### Table of band gaps for crystals of space group I4_1/amd that contain oxygen

I have now computed band gaps for 7 crystals of space group I4_1/amd that contain oxygen with LDA, running GPAW, and the results are collected in the following table. I did not relax the structures in this step. They come from an earlier relaxation with r2SCAN. Unlike the other columns, the mean atomic mass needs no calculation beyond the formula.

| crystal | mean atomic mass (u) | band gap (eV) |
|---|---|---|
| ScPO4 | 23 | 4.50 |
| BaAu2O2 | 113 | 1.51 |
| BaAg2O2 | 77 | 1.76 |
| LuVO4 | 48 | 2.83 |
| CaZnO2 | 34 | 2.38 |
| IrO2 | 75 | 0.00 |
| BaCu2O2 | 59 | 1.34 |

ScPO4 comes out with the largest band gap in the table, 4.50 eV, while the smallest band gap, 0.00 eV, belongs to IrO2. As far as I can see, the band gap tends to run against the mean atomic mass: where the mean atomic mass is higher, the band gap is usually smaller.

The trend does not hold for BaAu2O2 and IrO2. Although the mean atomic mass of BaAu2O2 is higher (113 u compared with 75 u), its band gap of 1.51 eV is larger than the 0.00 eV of IrO2. Replacing one element by the members below it in its group moves the band gap up at some steps and down at others: BaCu2O2 1.34 eV, BaAg2O2 1.76 eV, BaAu2O2 1.51 eV. As is usual for LDA, the calculated band gaps are likely smaller than measured ones.